### Table of minimum direct gap, maximum zone-centre phonon frequency without LO shift, lattice parameter a and formation energy for crystals of space group I-42d that contain arsenic

Using the unnamed code, I obtained the minimum direct gap, maximum zone-centre phonon frequency without LO shift, lattice parameter a and formation energy of 6 crystals of space group I-42d that contain arsenic at the PBEsol level. These calculated values are listed in the table.

| crystal | minimum direct gap (eV) | max. phonon at Γ, no LO shift (cm⁻¹) | a (Å) | formation energy (eV/atom) |
|---|---|---|---|---|
| CaSiAs2 | 1.19 | 411 | 6.839 | -0.57 |
| MgSiAs2 | 1.06 | 389 | 5.932 | -0.29 |
| CdSiAs2 | 0.60 | 380 | 5.875 | -0.10 |
| GaAlAs2 | 1.18 | 358 | 5.667 | -0.37 |
| MgGeAs2 | 0.68 | 288 | 5.970 | -0.23 |
| ZnGeAs2 | 0.16 | 268 | 5.655 | -0.13 |

- The lattice parameter a ranges from 5.655 Å for ZnGeAs2 to 6.839 Å for CaSiAs2.
- As a rule, though not without exception, a crystal with a higher maximum zone-centre phonon frequency without LO shift also has a larger lattice parameter a here.
- The trend breaks down for CdSiAs2 relative to MgGeAs2. Its maximum zone-centre phonon frequency without LO shift is higher, at 380 cm⁻¹ against 288 cm⁻¹, but its lattice parameter a is smaller, at 5.875 Å against 5.970 Å.
- I find a mean lattice parameter a of 6.215 Å for the 3 crystals that contain silicon, and of 5.764 Å for the rest.